For 7 crystals that contain barium, I give the minimum direct gaps below. These are calculated values, obtained with PBEsol as implemented in GPAW 26.7.0 with local orbitals. Structures had been relaxed with r2SCAN prior to these runs. Mean atomic masses come from the chemical formulas and are not part of the computed results.

```
crystal	structure	mean atomic mass (u)	minimum direct gap (eV)
BaMoS4	I4_1/a	60	1.1
Ba3GeSe4	P4/mmm	100	1.3
BaTiO3	I4/m	47	2.6
Ba2YNbO6	Fm-3m	55	2.8
BaTiF6	R-3m	37	4.5
BaGeF6	R-3m	40	5.7
BaSiF6	R-3m	35	7.5
```

The minimum direct gap is largest for BaSiF6 and smallest for BaMoS4, at 7.5 eV and 1.1 eV respectively. On the whole, a larger minimum direct gap mostly comes with a lower mean atomic mass here. Compare Ba3GeSe4 with BaMoS4: Ba3GeSe4 has the larger minimum direct gap (1.3 eV versus 1.1 eV), but a mean atomic mass (100 u) that is higher than that of BaMoS4 (60 u). Averaged over the 3 crystals that contain fluorine, the minimum direct gap is 5.9 eV, against 1.9 eV for the rest.